Using VASP 6.6.1 with PBEsol, the density, maximum zone-centre phonon frequency without LO shift and band gap were calculated for 8 crystals that contain gallium. The table shows the results. With PBEsol, calculated band gaps usually come out smaller than the measured values.

```
crystal,structure,density (g/cm³),"max. phonon at Γ, no LO shift (cm⁻¹)",band gap (eV)
AlGaIn2Se6,R3,5.760,267.84,0.000
Ga4SbAs5,I-4,5.207,248.50,0.000
V2Ga,I4/mmm,7.052,269.00,0.000
Al3GaSb3P,Cm,4.250,403.23,0.371
Al5GaSb6,Pmm2,4.429,331.35,0.897
AlGa2InP4,Amm2,3.921,413.29,1.052
Al2Ga3As2P3,R3m,3.958,445.43,1.126
Al5GaP6,P31m,2.647,435.03,1.606
```

On the whole, the band gap is larger where the maximum zone-centre phonon frequency without LO shift is higher. Against this tendency, Al3GaSb3P has a higher maximum zone-centre phonon frequency without LO shift than Al5GaSb6 (403.23 cm⁻¹ against 331.35 cm⁻¹) and still a smaller band gap (0.371 eV against 0.897 eV). Grouping the crystals helps here: the 4 that contain phosphorus have a mean maximum zone-centre phonon frequency without LO shift of 424.25 cm⁻¹, the rest a mean of 279.17 cm⁻¹.